### Calculated band gap, density and volume per atom of crystals of space group C222 that contain oxygen

In this section I turn to 12 crystals of space group C222 that contain oxygen. Their band gap, density and volume per atom, as listed below, come from calculations with PBEsol that I carried out in VASP 6.6.1.

| crystal | band gap (eV) | density (g/cm³) | volume per atom (Å³) |
|---|---|---|---|
| Zr2GeO6 | 4.6 | 2.91 | 22.2 |
| Ti2NbO6 | 0.0 | 2.51 | 21.0 |
| HfSi2O6 | 5.0 | 3.60 | 17.0 |
| AlSi2O6 | 0.0 | 2.19 | 15.1 |
| Zr2HfNbO8 | 0.0 | 5.84 | 13.8 |
| Hf3NbO8 | 0.0 | 7.72 | 13.6 |
| ZrHfTiSnO8 | 3.1 | 5.86 | 13.3 |
| ScNb2VO8 | 0.0 | 4.55 | 12.5 |
| Ti2TaNbO8 | 0.0 | 5.67 | 12.1 |
| TiNb3O8 | 0.0 | 5.45 | 11.6 |
| HfVW2O8 | 0.0 | 9.01 | 11.1 |
| NbW3O8 | 0.0 | 9.81 | 10.9 |

The largest volume per atom in the table belongs to Zr2GeO6 and the smallest to NbW3O8. There is a tendency, though not a strict one, for the volume per atom to decrease as the density increases. I note an exception in Hf3NbO8 and TiNb3O8. Although Hf3NbO8 has a higher density (7.72 g/cm³) than TiNb3O8 (5.45 g/cm³), its volume per atom of 13.6 Å³ is larger than the 11.6 Å³ found for TiNb3O8. The higher density of Hf3NbO8 compared with TiNb3O8 comes entirely from the mass of its atoms. Its mean atomic mass is 63 u, whereas that of TiNb3O8 is 38 u, and this outweighs the larger volume per atom of Hf3NbO8. A further exception concerns Zr2HfNbO8 and ScNb2VO8: Zr2HfNbO8 has the higher density (5.84 g/cm³ against 4.55 g/cm³), yet its volume per atom of 13.8 Å³ is larger than the 12.5 Å³ of ScNb2VO8. One might expect Zr2HfNbO8, with more room per atom, to be less dense than ScNb2VO8. It is not, because the mean atomic mass of Zr2HfNbO8, 48 u, exceeds that of ScNb2VO8, 34 u, by enough to make up for the extra volume.